### Elastic constant C44, transverse speed of sound, mean nearest-neighbour distance and Poisson's ratio of crystals with the zinc-blende structure

Below are calculated values of elastic constant C44, transverse speed of sound, mean nearest-neighbour distance and Poisson's ratio for 11 crystals with the zinc-blende structure. The calculations used AM05 in VASP.

```
crystal,C44 (GPa),transverse speed of sound (km/s),mean nearest-neighbour distance (Å),Poisson's ratio
HgTe,21.2,1.4,2.8341,0.33
HgSe,23.5,1.4,2.6712,0.36
GeSn,37.9,2.4,2.6588,0.25
GaSb,38.2,2.4,2.6529,0.24
CdSe,23.4,1.7,2.6468,0.35
GaAs,55.1,2.9,2.4545,0.23
CuSe,17.0,1.3,2.3447,0.43
BSb,104.2,3.8,2.2657,0.18
InN,81.5,2.8,2.1613,0.32
ZnO,65.8,2.7,1.9776,0.37
AlN,180.2,6.1,1.8954,0.25
```

HgTe has the largest mean nearest-neighbour distance in the table, at 2.8341 Å. AlN has the smallest, at 1.8954 Å. In this table, the elastic constant C44 tends to be lower where the mean nearest-neighbour distance is larger. Compare GeSn with CuSe. The mean nearest-neighbour distance of GeSn is larger, at 2.6588 Å versus 2.3447 Å. Its elastic constant C44, at 37.9 GPa versus 17.0 GPa, is higher all the same.